**Point defects in crystals that contain lead compared by change in volume per atom and distance to the site's neighbours**

The table below lists the change in volume per atom and distance to the site's neighbours of 8 point defects in crystals that contain lead, calculated with PET-OMAD-S in UPET 0.3.1.

| crystal | crystal structure | defect | change in volume (%) | mean distance to neighbours (Å) |
|---|---|---|---|---|
| PbSe | I4/mmm | 6.25% Au, +1% biaxial strain in the (001) plane | -1.21 | 2.96 |
| GePb3C2 | P3m1 | 12.5% B | 0.17 | 2.33 |
| SnPb4Se5 | R-3m | 25% Sb | -2.21 | 2.92 |
| CaSnPb2 | P4/mmm | 12.5% Sr | 0.69 | 3.45 |
| NaPb3 | Cu3Au type | 16.7% In | -2.00 | 3.41 |
| Ge2SnPb | Pmm2 | 12.5% In | -0.53 | 2.79 |
| Ta3Pb | Pm-3n | 8.33% Nb | 0.03 | 3.09 |
| TaPbS2 | P6_3/mmc | In-doped, cell of 32 atoms | -0.46 | 2.88 |

In this table, the distance to the site's neighbours and the change in volume per atom show no clear relation. Although the distance to the site's neighbours is almost the same for CaSnPb2 with 12.5% Sr and NaPb3 with 16.7% In, at 3.45 Å and 3.41 Å, the change in volume per atom differs clearly: 0.69 % against -2.00 %.